Calculated elastic constant C13, Drude plasma energy and density for crystals of space group P3m1 that contain platinum

We calculated the elastic constant C13, Drude plasma energy and density of 7 crystals of space group P3m1 that contain platinum with r2SCAN in the unnamed code. The table gives the values. Unlike the other columns, the mean atomic mass did not come from the calculations. It followed directly from the formula.

<table>
<tr><th>crystal</th><th>mean atomic mass (u)</th><th>C13 (GPa)</th><th>Drude plasma energy (eV)</th><th>density (g/cm³)</th></tr>
<tr><td>Pt2RhIr</td><td>171.3</td><td>201.7</td><td>6.770</td><td>19.382</td></tr>
<tr><td>CuPtIrRu</td><td>138.0</td><td>170.9</td><td>6.322</td><td>16.533</td></tr>
<tr><td>AgPt2Ru</td><td>149.8</td><td>143.8</td><td>5.315</td><td>16.229</td></tr>
<tr><td>AlCuPt2</td><td>120.2</td><td>126.3</td><td>5.727</td><td>14.061</td></tr>
<tr><td>AlCuPt</td><td>95.2</td><td>121.9</td><td>7.115</td><td>11.312</td></tr>
<tr><td>Al2CuPt</td><td>78.1</td><td>99.1</td><td>6.544</td><td>8.989</td></tr>
<tr><td>Al3CuPt</td><td>67.9</td><td>72.0</td><td>5.357</td><td>7.322</td></tr>
</table>

The density and the elastic constant C13 put the crystals in exactly the same order. Among the crystals in the table, 4 contain aluminium. Their mean elastic constant C13 came to 104.8 GPa, while the remaining crystals averaged 172.1 GPa. In this set, the elastic constant C13 was highest for Pt2RhIr, with 201.7 GPa, and lowest for Al3CuPt, with 72.0 GPa.